**Crystals of space group P-4m2: elastic constant C44, bulk modulus, lattice parameter c and elastic constant C33**

The table lists the elastic constant C44, bulk modulus, lattice parameter c and elastic constant C33 of 6 crystals of space group P-4m2, calculated with MEAM in LAMMPS.

| crystal | C44 (GPa) | bulk modulus (GPa) | c (Å) | C33 (GPa) |
|---|---|---|---|---|
| Mn2Co3Ni3 | 87.5 | 183 | 7.1048 | 250.30 |
| CrFe2Co2Ni7 | 99.3 | 190 | 10.6706 | 262.61 |
| MnCo4Ni3 | 94.2 | 191 | 7.0936 | 262.72 |
| MnFe2Co2Ni7 | 103.8 | 188 | 10.6982 | 273.67 |
| Fe2Co3Ni3 | 100.1 | 200 | 7.1239 | 278.87 |
| FeCo4Ni3 | 101.0 | 203 | 7.0785 | 279.56 |

The highest bulk modulus in the table belongs to FeCo4Ni3 (203 GPa), the lowest bulk modulus to Mn2Co3Ni3 (183 GPa). Elastic constant C33 and bulk modulus are positively correlated in this set: crystals whose elastic constant C33 is higher mostly have a higher bulk modulus. Compared with CrFe2Co2Ni7, MnFe2Co2Ni7 combines a higher elastic constant C33 (273.67 GPa versus 262.61 GPa) with a lower bulk modulus (188 GPa versus 190 GPa), contrary to the tendency stated above. The 3 crystals that contain manganese have a mean bulk modulus of 187 GPa, compared with 198 GPa for the others.